The density and volume per atom of crystals of space group P2 that contain oxygen from calculations

Below, the table shows the density and volume per atom of 12 crystals of space group P2 that contain oxygen, as we calculate them with MACE-MPA-0 in MACE. The formula of each crystal fixes its mean atomic mass, so this column is not a result of the calculations.

```
crystal      mean atomic mass (u)  density (g/cm³)  volume per atom (Å³)
TiSiCO6                        20            2.499                  13.6
Li2ZnSi2O6                     21            2.696                  13.0
ZrSiGeO6                       32            2.845                  18.7
Zr3SiGe2O12                    36            2.989                  19.7
Li2ZnSiGeO6                    25            3.036                  13.7
Hf2TiSi3O12                    38            3.917                  16.0
ScNb2InO8                      39            5.308                  12.3
HfTiVMoO8                      42            5.334                  13.0
ScTaNbAlO8                     39            5.836                  11.2
MgTa2SiO8                      45            7.195                  10.4
Hf2TiRuO8                      53            7.559                  11.6
Hf3SnO8                        65            8.720                  12.4
```

The volume per atom and the density mostly move in opposite directions: a larger volume per atom usually comes with a lower density. Compared with Li2ZnSi2O6, Hf2TiSi3O12 goes against the trend. It has a larger volume per atom, 16.0 Å³ instead of 13.0 Å³, and still its density of 3.917 g/cm³ is higher than the 2.696 g/cm³ of Li2ZnSi2O6. The mean atomic mass explains the result. It is 38 u for Hf2TiSi3O12 and 21 u for Li2ZnSi2O6. Density is this mass divided by the volume per atom, so the heavier atoms of Hf2TiSi3O12 make it the denser crystal even though its volume per atom is larger. If we split the table, the 3 crystals that contain germanium reach a mean volume per atom of 17.4 Å³, and the rest reach 12.6 Å³. ScNb2InO8 and Hf3SnO8 have nearly the same volume per atom (12.3 Å³ and 12.4 Å³), but their densities differ clearly (5.308 g/cm³ and 8.720 g/cm³).